This table contains shear modulus, bulk modulus and transverse speed of sound of 21 crystals that contain tellurium. The values come from PET-OMat-S calculations run in UPET. The mean atomic mass is not a calculated result. It follows from the chemical formula.

\begin{tabular}{lrrrrr}
\hline
crystal & structure & shear modulus (GPa) & mean atomic mass (u) & bulk modulus (GPa) & transverse speed of sound (km/s) \\
\hline
Hg3TeSe2 & P3m1 & 14 & 148 & 37 & 1.347 \\
MgHg5Te3Se3 & P3m1 & 13 & 137 & 36 & 1.369 \\
ZnCd2Hg2Te5 & Imm2 & 15 & 133 & 35 & 1.549 \\
Cd2HgTeSeS & C2 & 15 & 111 & 42 & 1.562 \\
PtGe2Te2Se & Imm2 & 18 & 112 & 40 & 1.571 \\
Li2CdGeTe4 & I-42m & 12 & 89 & 26 & 1.600 \\
Ge2SnTe2Se & Cm & 16 & 100 & 29 & 1.648 \\
MgZnCd2Te4 & Cm & 14 & 103 & 36 & 1.683 \\
ZnCdTe2 & P3m1 & 17 & 108 & 37 & 1.740 \\
Mg2Cd2Te3S & Pmm2 & 14 & 86 & 37 & 1.776 \\
LiGaTe2 & I-42d & 14 & 83 & 27 & 1.790 \\
Cd6Te3Se2S & C2/m & 23 & 104 & 52 & 1.837 \\
LiSbTe2 & Imma & 20 & 96 & 41 & 1.901 \\
Mg2TeSe & R3m & 13 & 64 & 39 & 1.949 \\
VCr3Te6 & R-3 & 32 & 97 & 45 & 2.227 \\
Y2Pd2SiTe & R3m & 35 & 91 & 79 & 2.289 \\
Ge5TeSe4 & C2/m & 31 & 81 & 48 & 2.356 \\
Al2TeS & R-3m & 25 & 53 & 54 & 2.437 \\
CrCoTe4 & P2\_1/c & 56 & 104 & 80 & 2.683 \\
Ru2TeSe3 & P2\_1 & 81 & 94 & 131 & 3.135 \\
WTeO6 & P2\_1 & 105 & 51 & 123 & 4.109 \\
\hline
\end{tabular}

Crystals with a higher shear modulus tend to have a higher bulk modulus as well. Compared with Mg2TeSe, Ge2SnTe2Se has a higher shear modulus (16 GPa against 13 GPa) but a lower bulk modulus (29 GPa against 39 GPa), contrary to the tendency. The shear modulus ranges from 12 GPa for Li2CdGeTe4 to 105 GPa for WTeO6.